Computed band gap, electron affinity and ionisation energy of sheets that contain tellurium

In the following table you will find 7 sheets that contain tellurium together with their band gap, electron affinity and ionisation energy. All of these numbers were calculated with HSEsol in VASP 6.6.1. Before these calculations, I relaxed the crystal structures with r2SCAN+D3(BJ).

```
crystal        form  band gap (eV)  electron affinity (eV)  ionisation energy (eV)
Sb4Te5Se   3 layers          0.524                     4.5                     5.0
Sb2Te3     2 layers          0.687                     4.4                     5.1
BiSb5Te9   2 layers          0.738                     4.4                     5.2
BiSbTe2Se  2 layers          0.823                     4.6                     5.4
Bi2Te2Se   2 layers          0.932                     4.7                     5.6
Bi2Te2S    2 layers          1.018                     4.6                     5.7
In2TeSe    2 layers          1.560                     4.2                     5.8
```

In this table I see no clear relation between the electron affinity and the ionisation energy. Averaged over the 4 crystals that contain bismuth, the electron affinity is 4.6 eV, compared with 4.4 eV for the remaining crystals. The electron affinity ranges from 4.2 eV for In2TeSe to 4.7 eV for Bi2Te2Se.